### The maximum shift of a host atom, outward shift of the neighbours and defect formation energy of point defects in crystals that contain zirconium from calculation

Each row of the table is one of 12 point defects in crystals that contain zirconium. The columns give the maximum shift of a host atom, outward shift of the neighbours and defect formation energy. All entries were obtained with PET-MAD-S 1.6+D3(BJ) in UPET 0.3.1.

| crystal | crystal structure | defect | max. shift of a host atom (Å) | mean outward shift of neighbours (Å) | defect formation energy (eV) |
|---|---|---|---|---|---|
| Zr2Sn2Se5S3 | Cm | S-on-Se antisite (site 1 of 5), cell of 24 atoms | 0.024 | −0.014 | −0.246 |
| Zr2HfS6 | P-3m1 | Zr vacancy, cell of 35 atoms | 1.250 | 0.289 | 7.850 |
| ZrSnSe4 | P-3m1 | Sn-on-Zr antisite, cell of 24 atoms | 0.028 | 0.027 | 3.712 |
| ZrHf3Se2S6 | Cm | S-on-Se antisite (site 2 of 2), cell of 24 atoms | 0.027 | −0.024 | −0.541 |
| Zr2TiSe4S2 | P3m1 | Se vacancy (site 2 of 4), cell of 35 atoms | 0.130 | 0.130 | 3.297 |
| ZrHf2Se3S3 | P3m1 | Zr-on-Hf antisite (site 1 of 2), cell of 36 atoms | 0.033 | 0.019 | −0.046 |
| Mg2ZrTiS6 | R3 | Mg-on-Zr antisite, cell of 40 atoms | 0.149 | 0.008 | 3.644 |
| ZrSeS | C2/m | S-on-Se antisite, cell of 36 atoms | 0.030 | −0.028 | −0.462 |
| Zr2Se3S | Cm | Se-on-S antisite, cell of 36 atoms | 0.029 | 0.027 | 0.468 |
| Zr2SeS3 | P3m1 | Se-on-S antisite (site 3 of 3), cell of 54 atoms | 0.032 | 0.031 | 0.501 |
| ZrTiPb2O6 | P4mm | Ti-on-Pb antisite, cell of 30 atoms | 0.252 | −0.145 | −0.822 |
| ScZrAgSe4 | Imma | Sc vacancy, cell of 27 atoms | 0.124 | 0.004 | 7.298 |

The Zr vacancy in Zr2HfS6 has the largest outward shift of the neighbours of the table, 0.289 Å. The Ti-on-Pb antisite in ZrTiPb2O6 has the smallest, −0.145 Å. Crystals with a larger outward shift of the neighbours mostly have a higher defect formation energy as well. Compare the Se-on-S antisite in Zr2SeS3 with the Sc vacancy in ScZrAgSe4. The Se-on-S antisite in Zr2SeS3 has the larger outward shift of the neighbours of the two, 0.031 Å against 0.004 Å. Its defect formation energy is still lower, 0.501 eV against 7.298 eV. This pair is an exception. The defects are neutral. Their energies refer to atoms exchanged with the pure elements.